**Calculated volume per atom and elastic constant C33 of crystals of space group P3m1**

The table below lists the volume per atom and elastic constant C33 of 12 crystals of space group P3m1, which we calculate with PET-MAD-S 1.6 in UPET.

```
crystal	volume per atom (Å³)	C33 (GPa)
Al3B2AsN6	9.35	453
PdPtSbAs	19.31	162
Ga2InAs3	24.71	124
Si5Sn3	25.42	143
Y3Sc2InN6	13.19	345
Cd3HgTe2Se2	32.17	72
GaAlN2	10.90	382
ScGaAsN	18.17	142
GaInB2Sb2P2	20.43	214
NbMo3C2N2	10.49	559
B2PN	8.82	667
PbC5	9.82	160
```

The volume per atom ranges from 8.82 Å³ for B2PN to 32.17 Å³ for Cd3HgTe2Se2. Crystals with a higher elastic constant C33 tend to have a smaller volume per atom, though the relation is not strict. An exception is Y3Sc2InN6: its elastic constant C33 of 345 GPa is higher than that of PbC5 (160 GPa), while its volume per atom of 13.19 Å³ is larger than that of PbC5 (9.82 Å³).